### Tabulated density of states near the Fermi level and work function for films with (0001) faces

For 6 films with (0001) faces, the density of states near the Fermi level and work function were calculated with PBE in CP2K, and the results are collected in the following table. Relaxation of the crystal structures had been carried out with LDA before the present calculations were made.

\begin{tabular}{lrrrr}
\hline
crystal & crystal structure & film & DOS within 0.2 eV of the Fermi level (states/eV per atom) & work function (eV) \\
\hline
La3Sc(0001) & P6\_3/mmc & 11.3 Å & 1.62 & 3.419 \\
Ti3Pb(0001) & P6\_3/mmc & 9.4 Å & 1.49 & 4.312 \\
Mo2P2O(0001) & R-3m & 6.2 Å & 0.92 & 4.790 \\
Hf(0001) & P6/mmm & 7.1 Å & 0.91 & 3.211 \\
TaSi2(0001) & P6\_222 & 8.7 Å & 0.71 & 4.339 \\
Ti2O3(0001) & R-3c & 4.6 Å & 0.60 & 3.215 \\
\hline
\end{tabular}

Within this set of crystals, the density of states near the Fermi level shows no evident dependence on the work function.